### Computed ionisation energy and band gap for sheets that contain oxygen

Each of the 10 sheets that contain oxygen below is given with its ionisation energy and band gap. These were calculated with r2SCAN+D3(BJ) in the unnamed code.

| crystal | form | ionisation energy (eV) | band gap (eV) |
|---|---|---|---|
| LiHO | 3 layers | 5.246 | 4.6 |
| CdMoTeO6 | single layer | 8.296 | 3.6 |
| GaHO2 | single layer | 6.006 | 3.4 |
| ZnH2O2 | 3 layers | 3.966 | 3.0 |
| V2O5 | single layer | 9.182 | 2.5 |
| MgSn2O3 | single layer | 5.081 | 2.5 |
| Au2SO4 | 4 layers | 5.745 | 1.5 |
| AgNO2 | 3 layers | 6.502 | 1.1 |
| Bi2S2O | 2 layers | 5.093 | 0.9 |
| VMoO5 | 2 layers | 6.441 | 0.7 |

The ionisation energy and the band gap show no clear relation here. V2O5 has the highest ionisation energy in the table, 9.182 eV. ZnH2O2 has the lowest ionisation energy, 3.966 eV. MgSn2O3 and Bi2S2O nearly match in ionisation energy, at 5.081 eV and 5.093 eV. They differ clearly in band gap, at 2.5 eV and 0.9 eV. Averaged over the 3 crystals that contain hydrogen, the ionisation energy is 5.073 eV. For the others it is 6.620 eV.